# Results for crystals that contain silver: Poisson's ratio, maximum zone-centre phonon frequency without LO shift and Debye temperature

The table lists Poisson's ratio, maximum zone-centre phonon frequency without LO shift and Debye temperature for 12 crystals that contain silver, calculated with SevenNet-0 in SevenNet.

```
crystal              Poisson's ratio  max. phonon at Γ, no LO shift (cm⁻¹)  elastic Debye temperature (K)
NaAgO (P4/mmm)                  0.28                                   527                            301
AlCo2Ag (P-6m2)                 0.33                                   270                            336
Zn2InAgS4 (I-42m)               0.35                                   293                            255
MgAg (R-3m)                     0.36                                   250                            216
NaAgSn (P6_3/mmc)               0.36                                   218                            191
Zn2InAgSe4 (I-42m)              0.37                                   196                            184
HfAg3 (Cu3Au type)              0.38                                   149                            200
ZnAg2GeSe2S2 (Fmm2)             0.38                                   309                            189
CuAgSi4As6 (Cm)                 0.39                                   340                            215
CuAgHgSnTe4 (I-4)               0.40                                   157                            124
ScAgF4 (R-3m)                   0.42                                   447                            237
InAg2Au (P3m1)                  0.44                                   146                            113
```

The highest Poisson's ratio in the table belongs to InAg2Au (0.44), the lowest to NaAgO (0.28). As a rule, though not without exceptions, the Debye temperature is lower for crystals whose Poisson's ratio is higher. The tendency does not hold for ScAgF4 and Zn2InAgSe4. Although the Poisson's ratio of ScAgF4 is higher (0.42 compared with 0.37), its Debye temperature of 237 K is higher than the 184 K of Zn2InAgSe4.